The table below lists the distance to the site's neighbours, change in volume per atom and substitution energy of 11 point defects in crystals that contain scandium, all calculated with r2SCAN+SOC in the unnamed code.

```
crystal	crystal structure	defect	mean distance to neighbours (Å)	change in volume (%)	substitution energy (eV)
ScN	rock salt	Ca-doped, cell of 54 atoms	2.356	0.94	3.674
Sc3InN2	P6_3/mmc	As-doped, cell of 36 atoms	2.511	3.73	3.237
Sc7P3	P6_3mc	W-doped, cell of 40 atoms	2.619	-1.67	1.053
Sc2AlSi2	P4/mbm	Ge-doped, cell of 30 atoms	2.659	0.11	0.986
Sc2C	CdI2 type	Mg-doped, cell of 27 atoms	2.335	-0.39	0.975
Sc4C3	I-43d	Y-doped, cell of 56 atoms	2.382	1.06	0.770
Sc5Ge3	P6_3/mcm	Hf-doped, cell of 32 atoms	2.865	-0.28	0.519
Sc9ZrIn2	P4/mmm	Y-doped, cell of 24 atoms	3.261	1.29	0.322
Sc	fcc	Hf-doped, cell of 27 atoms	3.218	-0.68	0.066
Sc2SeO2	I4/mmm	Cl-doped, cell of 25 atoms	3.336	0.00	-0.115
ScAl2	cubic Laves	Zr-doped, cell of 24 atoms	3.153	-0.39	-0.231
```

Ca-doped ScN comes out with the highest substitution energy in the table, 3.674 eV, whilst Zr-doped ScAl2 has the lowest substitution energy, −0.231 eV. On the whole, crystals with a larger distance to the site's neighbours have a lower substitution energy, although the pattern is not perfect. One exception concerns As-doped Sc3InN2 and Mg-doped Sc2C. The distance to the site's neighbours is larger for As-doped Sc3InN2 (2.511 Å) than for Mg-doped Sc2C (2.335 Å), while the substitution energy of As-doped Sc3InN2, at 3.237 eV, is higher than that of Mg-doped Sc2C, at 0.975 eV. Although the distance to the site's neighbours of Ca-doped ScN (2.356 Å) is very close to that of Y-doped Sc4C3 (2.382 Å), the substitution energy is quite different: 3.674 eV against 0.770 eV. Each defect is neutral, and its energy is calculated for atoms exchanged with the pure elements.